The following table holds change in volume per atom and distance to the site's neighbours of 13 point defects in crystals that contain nitrogen, as computed with PET-OMat-S+D3(BJ) in UPET 0.3.1.

\begin{tabular}{lrrrr}
\hline
crystal & crystal structure & defect & change in volume (\%) & mean distance to neighbours (Å) \\
\hline
ScAl2InN4 & I-4 & Zr-doped, cell of 32 atoms & 0.2 & 2.088 \\
LiH2N & P4\_2/ncm & 6.25\% Mn & 3.5 & 2.278 \\
Si3Ge3N8 & Pm & Ce-doped, cell of 28 atoms & 6.1 & 2.147 \\
Ga5InN6 & R3 & 20\% Zn & 0.6 & 2.009 \\
ZnGeN2 & R3m & Ag-doped, cell of 28 atoms & 1.7 & 2.177 \\
SiGeN2O & P2\_1 & 25\% S & 14.0 & 2.323 \\
Li2PNO2 & Cmc2\_1 & 12.5\% C & 1.0 & 1.706 \\
GaIn2N3 & Cm & 16.7\% Pb & 2.7 & 2.220 \\
Sc4InN5 & I4/mmm & Ge-doped, cell of 50 atoms & -1.2 & 2.126 \\
SiGeSnN4 & Pm & 6.25\% C & 1.3 & 1.903 \\
Ga3AlN4 & Cmmm & 25\% C & 2.6 & 2.117 \\
AlN & wurtzite & Nb-doped, cell of 48 atoms & 1.3 & 2.028 \\
InN & wurtzite & 12.5\% Sn & 1.4 & 2.123 \\
\hline
\end{tabular}

We see a general tendency for a larger distance to the site's neighbours to go with a larger change in volume per atom. Compare Ge-doped Sc4InN5 with SiGeSnN4 with 6.25% C: the distance to the site's neighbours of Ge-doped Sc4InN5 is larger (2.126 Å against 1.903 Å), and still its change in volume per atom is smaller, at -1.2 % against 1.3 %.

Ce-doped Si3Ge3N8 matches Ge-doped Sc4InN5 closely in distance to the site's neighbours (2.147 Å against 2.126 Å) but not in change in volume per atom, where it has 6.1 % against -1.2 %. The distance to the site's neighbours spans from 1.706 Å for Li2PNO2 with 12.5% C to 2.323 Å for SiGeN2O with 25% S.